For 9 crystals that contain aluminium the table gives elastic constant C44, effective electron mass and shear modulus, each value calculated at the PBE level with Quantum ESPRESSO.

```
crystal   structure  C44 (GPa)  electron mass (mₑ)  shear modulus (GPa)
YAlN2         P-6m2        115                 0.1                   52
Y2ScAlN4       R-3m        109                 0.3                  104
AlInO3          R3m        102                 0.3                   87
CdAl2O4      spinel         99                 0.3                   67
YAlInN3        P3m1         79                 0.4                   81
Al4SbAs3      P-43m         47                 0.1                   37
Al2AsP          R3m         38                 0.3                   43
YAlO3          P3m1         36                 0.4                   42
GaAlAs2        P3m1         32                 0.1                   39
```

The elastic constant C44 and the shear modulus go the same way on the whole, in that the higher the one, the higher the other, as a rule rather than without fail. Compare YAlN2 with AlInO3. The elastic constant C44 is higher for YAlN2 (115 GPa against 102 GPa), but the shear modulus of YAlN2 is lower (52 GPa against 87 GPa). If you run down the column, Y2ScAlN4 has the highest shear modulus at 104 GPa, and Al4SbAs3 has the lowest at 37 GPa. Averaged over the 3 crystals that contain arsenic, the shear modulus is 40 GPa. For the remaining ones it is 72 GPa.